The following table gathers calculated density of states near the Fermi level, net spin moment per atom and density for 15 crystals that contain cobalt. The calculations were performed in VASP at the rev-vdW-DF2 level.

```
crystal,structure,DOS within 0.2 eV of the Fermi level (states/eV per atom),net moment per atom (μB),density (g/cm³)
CoNiBi2O6,P4mm,0.464,0.14,9.035
CoIrAs2O6,P4mm,0.509,0.18,7.148
CoIrBi2O6,P4mm,0.556,0.17,10.352
CoI2,R-3m,0.749,0.33,6.495
CoGe,CsCl type,0.749,0.38,8.770
Fe3CoTe4,P-4m2,0.826,0.59,7.191
CoO2,Fmmm,0.860,0.96,4.049
AlCo,R-3m,0.890,0.30,5.872
Co2SeI2O,Pmm2,1.019,0.29,6.294
Co3Ni2Cu,P-3m1,1.092,0.98,9.194
HfCo,CsCl type,1.097,0.20,12.932
FeCo3,Cu3Au type,1.131,1.82,8.924
CoNi,P4/mmm,1.134,1.13,9.214
CoRh,WC type,1.248,1.18,10.731
CoRu2Sn,Heusler,1.677,0.60,10.873
```

Of the crystals in the table, FeCo3 has the largest net spin moment per atom, at 1.82 μB, and CoNiBi2O6 the smallest, at 0.14 μB. On the whole, crystals with a larger net spin moment per atom also have a higher density of states near the Fermi level, though the tendency is not without exceptions.

The tendency does not hold for Fe3CoTe4 and HfCo. Although the net spin moment per atom of Fe3CoTe4 is larger (0.59 μB as against 0.20 μB), its density of states near the Fermi level of 0.826 states/eV per atom is lower than the 1.097 states/eV per atom of HfCo. A similar net spin moment per atom does not guarantee a similar density of states near the Fermi level: Fe3CoTe4 (0.59 μB) and CoRu2Sn (0.60 μB) have densities of states near the Fermi level of 0.826 states/eV per atom and 1.677 states/eV per atom respectively.